Calculated minimum direct gap and mean nearest-neighbour distance of crystals that contain oxygen

The table lists the minimum direct gap and mean nearest-neighbour distance of 10 crystals that contain oxygen, calculated with PBE in Quantum ESPRESSO 7.5. The mean atomic mass follows directly from the formula and was not calculated.

| crystal | structure | minimum direct gap (eV) | mean nearest-neighbour distance (Å) | mean atomic mass (u) |
|---|---|---|---|---|
| MgZn2SnO4 | P-42m | 0.98 | 2.06 | 42.22 |
| YVO4 | I4_1/amd | 2.89 | 1.82 | 33.97 |
| La5ScO9 | R3 | 3.94 | 2.27 | 58.90 |
| CO2 | P6_222 | 6.26 | 1.39 | 14.67 |
| CrBi2O6 | I-42m | 2.50 | 1.98 | 62.88 |
| Hf3SnO8 | Cmmm | 2.11 | 2.20 | 65.18 |
| SiGeO4 | Cc | 4.33 | 1.65 | 27.45 |
| ZrHfO4 | I4_1/amd | 3.50 | 2.20 | 55.62 |
| SiCO4 | P2_1 | 6.47 | 1.42 | 17.35 |
| Sr3Zr2O7 | I4/mmm | 3.43 | 2.21 | 46.44 |

In most cases, the crystal with the higher mean atomic mass also has the larger mean nearest-neighbour distance. Counterexample: CrBi2O6 and Sr3Zr2O7. Mean atomic mass: 62.88 u and 46.44 u. Mean nearest-neighbour distance: 1.98 Å and 2.21 Å. So CrBi2O6 has the higher mean atomic mass and yet the smaller mean nearest-neighbour distance.